# Table of band gaps for crystals that contain selenium

We calculated the band gaps of 7 crystals that contain selenium. The method was revPBE+D3, and the program was SIESTA 5.4.2. The results are in the table. The geometries came from an earlier relaxation with PBEsol. The mean atomic mass in the table followed directly from each formula.

| crystal | band gap (eV) | mean atomic mass (u) |
|---|---|---|
| Zn2SeS (Pmn2_1) | 2.039 | 60.4 |
| Zn3CdSe2S2 (Pm) | 1.752 | 66.3 |
| ZnCdSeS (Pm) | 1.378 | 72.2 |
| Cd2SeS (Pmn2_1) | 1.120 | 84.0 |
| ZnCd3Se2S2 (Pm) | 1.111 | 78.1 |
| GaInAg2Se4 (I-4) | 0.380 | 89.5 |
| NaAuSe (P6_3/mmc) | 0.000 | 99.6 |

Of all the crystals, Zn2SeS reached the largest band gap: 2.039 eV. NaAuSe had the smallest band gap: 0.000 eV. Mean atomic mass and band gap tended to move in opposite directions. A higher mean atomic mass usually came with a smaller band gap. Compare Cd2SeS with ZnCd3Se2S2. The mean atomic mass of Cd2SeS was 84.0 u, that of ZnCd3Se2S2 was 78.1 u. The band gap came to 1.120 eV and 1.111 eV. So the band gap of Cd2SeS was larger, against the tendency. The mean band gap was 1.570 eV for the 4 crystals that contain zinc. It was 0.500 eV for all other crystals.

Band gaps from revPBE+D3 are usually smaller than measured ones. Not all of these crystals are known to be makeable. Some exist only as calculations.